# Product of resistivity and mean free path, mean nearest-neighbour distance and c-axis Drude plasma energy in crystals that contain indium

The product of resistivity and mean free path, mean nearest-neighbour distance and c-axis Drude plasma energy shown here were calculated for 8 crystals that contain indium with the unnamed plane-wave code at the PBEsol level. The mean atomic mass needs no calculation, since it follows from each formula.

| crystal | structure | mean atomic mass (u) | resistivity × mean free path (×10⁻¹⁶ Ω m²) | mean nearest-neighbour distance (Å) | c-axis Drude plasma energy (eV) |
|---|---|---|---|---|---|
| InAuSn2 | P4/mmm | 137.30 | 8.685 | 3.17 | 8.9 |
| InAg | P3m1 | 111.34 | 9.349 | 2.90 | 8.1 |
| InNiAu2 | I-4m2 | 141.86 | 9.458 | 2.83 | 7.5 |
| In4NiPd | P4/mmm | 104.07 | 9.507 | 2.68 | 6.9 |
| In2AsP | R-3m | 83.88 | 9.747 | 2.76 | 6.8 |
| AlInP2 | R-3m | 50.94 | 11.824 | 2.58 | 6.1 |
| Zr2TiIn | P4/mmm | 86.28 | 11.944 | 3.01 | 3.9 |
| TiIn2 | I4/mmm | 92.50 | 23.268 | 2.93 | 2.7 |

At 23.268 ×10⁻¹⁶ Ω m², the product of resistivity and mean free path of TiIn2 is the largest in the table. At 8.685 ×10⁻¹⁶ Ω m², that of InAuSn2 is the smallest. The order by c-axis Drude plasma energy is the exact reverse of the order by product of resistivity and mean free path, without exception.